For 10 crystals that contain silicon I ran optB88-vdW calculations in VASP 6.6.1. The table shows the resulting Fermi velocity and density of states near the Fermi level. For the structures I used r2SCAN relaxations done in advance, with a different method from the one used here. The average atomic mass is fixed by the formula, so it doesn't depend on the calculations.

```
crystal,structure,mean atomic mass (u),mean Fermi velocity (×10⁵ m/s),DOS within 0.2 eV of the Fermi level (states/eV per atom)
Hf2SiGe,C2/m,114.4,5.065,0.406
LuSi,Cmcm,101.5,4.965,0.468
YbSi,Cmcm,100.6,4.162,0.399
LaSi,Cmcm,83.5,3.062,0.910
ZrTaSiC,R3m,78.1,3.740,0.688
ZrNbSiGe,Pmmm,71.2,5.192,0.584
Zr2SiGe,C2/m,70.8,3.807,0.413
ZrMoSiC,R3m,56.8,2.879,0.363
SiGe,NiAs type,50.4,11.151,0.367
Ti2SiGe,C2/m,49.1,3.329,0.553
```

I can't see any clear relation between the Fermi velocity and the mean atomic mass in this table.